This report covers 12 crystals of space group C2/m. Their formation energy and density were obtained from MACE-MPA-0 calculations carried out in MACE and are given in the following table. It should be stated that the mean atomic mass follows from the formula alone and is not a calculated quantity.

| crystal | formation energy (eV/atom) | density (g/cm³) | mean atomic mass (u) |
|---|---|---|---|
| Mg5ZnO6 | -2.6013 | 4.03 | 24 |
| Sr4ScNbO8 | -3.1150 | 4.82 | 44 |
| ScGaN2 | -0.9645 | 5.56 | 36 |
| ZrTiCo4Si4 | -0.7290 | 6.10 | 49 |
| Al6Co5Pd | -0.6149 | 6.45 | 47 |
| Nb6C5 | -0.6120 | 7.57 | 56 |
| ZnCd3O4 | -1.1912 | 7.63 | 58 |
| CaHfPd4P4 | -0.7175 | 7.84 | 77 |
| AlNi5 | -0.2546 | 7.93 | 53 |
| Hf5As5O2 | -1.4073 | 10.48 | 108 |
| TiNbRe2 | -0.2458 | 13.55 | 128 |
| HfTa3C4 | -0.7811 | 13.97 | 96 |

A higher density is, for the most part, accompanied by a higher mean atomic mass. The comparison of AlNi5 with ZnCd3O4 runs against this tendency. Although the density of AlNi5 is higher, at 7.93 g/cm³ compared with 7.63 g/cm³, its mean atomic mass of 53 u is lower than the 58 u of ZnCd3O4. The comparison of ZnCd3O4 with AlNi5 shows heavier atoms for ZnCd3O4, yet a lower density. This follows from the greater room its atoms occupy, a volume per atom of 12.700 Å³, as against 11.178 Å³. Taking separately the 3 crystals that contain hafnium, one obtains a mean density of 10.76 g/cm³. The other crystals give a mean of 7.07 g/cm³.